**Calculated change in volume per atom, distance to the site's neighbours and maximum gap near the Fermi level of point defects in crystals that contain oxygen**

This brief covers 14 point defects in crystals that contain oxygen. Their change in volume per atom, distance to the site's neighbours and maximum gap near the Fermi level, as listed in the table, were calculated with PBEsol in VASP.

| crystal | crystal structure | defect | change in volume (%) | mean distance to neighbours (Å) | max. gap near the Fermi level (eV) |
|---|---|---|---|---|---|
| GeO2 | P4_2/mnm | Si-doped, cell of 24 atoms | -2.1 | 1.8142 | 1.9 |
| Si3GeO8 | P-4 | Ga-doped, cell of 24 atoms | 2.3 | 1.8260 | 4.2 |
| WO3 | P4/nmm | Ta-doped, −1% biaxial strain in the (001) plane, cell of 32 atoms | 0.3 | 1.9159 | 0.9 |
| LiTaO3 | R3c | W-doped, cell of 40 atoms | -0.1 | 1.9473 | 2.9 |
| Mg3ZnO4 | Pm-3m | Al-doped, cell of 64 atoms | 0.5 | 1.9509 | 2.1 |
| ZnO | wurtzite | Li-doped, cell of 36 atoms | -1.0 | 1.9705 | 1.0 |
| K2TaNbO6 | P4/mmm | N-doped, cell of 30 atoms | 0.8 | 2.0110 | 0.6 |
| LiNbO3 | R3c | Zn-doped, cell of 40 atoms | -0.2 | 2.0248 | 2.8 |
| SnSiO4 | Cmmm | 6.25% N | 0.9 | 2.0521 | 0.9 |
| HfTiO4 | C2/m | Zr-doped, cell of 36 atoms | 0.3 | 2.0661 | 2.7 |
| FeBO3 | R-3c | In-doped, cell of 40 atoms | 2.8 | 2.1378 | 0.6 |
| AlGaO3 | R32 | Pb-doped, cell of 40 atoms | 3.6 | 2.2663 | 1.9 |
| MgZnCdO3 | Cm | 16.7% La | 3.8 | 2.2709 | 0.8 |
| MgIn4CdO8 | F-43m | 12.5% F | 3.9 | 2.3772 | 1.0 |

A larger change in volume per atom is, for the most part, accompanied by a larger distance to the site's neighbours. The tendency does not hold for Ga-doped Si3GeO8 and Zn-doped LiNbO3. Although Ga-doped Si3GeO8 has a larger change in volume per atom (2.3 %, against -0.2 % for Zn-doped LiNbO3), its distance to the site's neighbours of 1.8260 Å is smaller than the 2.0248 Å of Zn-doped LiNbO3. Ta-doped WO3 and Li-doped ZnO also do not follow the trend. The change in volume per atom is larger for Ta-doped WO3 (0.3 %) than for Li-doped ZnO (-1.0 %), while the distance to the site's neighbours of Ta-doped WO3 (1.9159 Å) is smaller than that of Li-doped ZnO (1.9705 Å).